We calculated the minimum optical phonon frequency and bulk modulus of 10 crystals of two elements with MEAM, using LAMMPS. The results are listed below. The mean atomic mass was obtained from the formula and is not an output of the runs.

```
crystal,structure,min. optical phonon at Γ (cm⁻¹),mean atomic mass (u),bulk modulus (GPa)
MnFe2,Fmmm,102,55.54,162
Pd4Mo,I4/m,123,104.33,214
Fe4Ni,I4/mmm,165,56.41,171
Ni3Pd2,I4/mmm,94,77.78,187
Co5Cu,P-6m2,69,59.70,194
Cr5Ni,Cmmm,138,53.11,192
NiPt3,Cu3Au type,126,160.98,263
NiPt,P4/mmm,184,126.89,232
V8Pt,I4/mmm,96,66.96,167
Ni5Pd,C2/m,131,66.65,187
```

The bulk modulus ranges from 162 GPa for MnFe2 to 263 GPa for NiPt3. The mean atomic mass and the bulk modulus tend to rise together: a higher mean atomic mass usually comes with a higher bulk modulus. V8Pt and Cr5Ni go against this tendency. V8Pt has the higher mean atomic mass (66.96 u against 53.11 u), yet its bulk modulus is lower: 167 GPa against 192 GPa. The 3 crystals that contain platinum have a mean bulk modulus of 221 GPa, the others a mean of 187 GPa.